## Net spin moment per atom and density of states near the Fermi level of single layers, computed values

The net spin moment per atom and density of states near the Fermi level of the 14 single layers in the following table are calculated values, obtained with LDA as implemented in GPAW. Each structure entered these calculations after a prior relaxation with PBE.

| crystal | net moment per atom (μB) | DOS within 0.2 eV of the Fermi level (states/eV per atom) |
|---|---|---|
| VW2SeS5 | 0.00 | 0.43 |
| Zr2VSe2S4 | 0.12 | 0.51 |
| ReW2SeS5 | 0.04 | 0.53 |
| ZrHfVSe6 | 0.12 | 0.54 |
| ZrHfMoSe6 | 0.16 | 0.55 |
| ZrTiVS6 | 0.11 | 0.55 |
| HfVS4 | 0.16 | 0.55 |
| HfVSe3S | 0.18 | 0.55 |
| Ti2ReSn2Se10 | 0.00 | 0.56 |
| V2WS6 | 0.00 | 0.57 |
| Ti2VSe2S4 | 0.05 | 0.58 |
| VBiTe3 | 0.40 | 0.60 |
| VWTeSe3 | 0.00 | 0.69 |
| Mn2BiPS6 | 0.75 | 0.70 |

The net spin moment per atom and the density of states near the Fermi level show no clear relation to each other in this table. The 9 crystals that contain selenium have a mean net spin moment per atom of 0.07 μB, while the remaining ones average 0.28 μB.